Listed are 7 crystals of space group Fmmm and their bulk modulus, minimum optical phonon frequency, Poisson's ratio and Debye temperature. The calculations used PET-OMat-S and were carried out in UPET.

\begin{tabular}{lrrrr}
\hline
crystal & bulk modulus (GPa) & min. optical phonon at Γ (cm⁻¹) & Poisson's ratio & elastic Debye temperature (K) \\
\hline
Rb2Bi3 & 18 & 25.35 & 0.340 & 97.3 \\
Ti2W5 & 224 & 46.10 & 0.344 & 303.0 \\
W6Mo & 287 & 56.74 & 0.292 & 368.4 \\
CoRuB & 258 & 74.92 & 0.369 & 436.5 \\
Mn2Fe3Co7 & 65 & 118.61 & -0.048 & 514.9 \\
MnFe2 & 168 & 122.57 & 0.298 & 459.8 \\
CoNiB & 260 & 127.68 & 0.314 & 595.4 \\
\hline
\end{tabular}

Crystals with a higher minimum optical phonon frequency tend to have a higher Debye temperature as well. Compare MnFe2 with Mn2Fe3Co7. With 122.57 cm⁻¹ against 118.61 cm⁻¹, MnFe2 has the higher minimum optical phonon frequency. Its Debye temperature, however, is lower, at 459.8 K against 514.9 K. The 3 crystals that contain cobalt have a mean minimum optical phonon frequency of 107.07 cm⁻¹. For the others, the mean is 62.69 cm⁻¹. CoNiB has the highest minimum optical phonon frequency in the table, 127.68 cm⁻¹. The lowest minimum optical phonon frequency belongs to Rb2Bi3, at 25.35 cm⁻¹.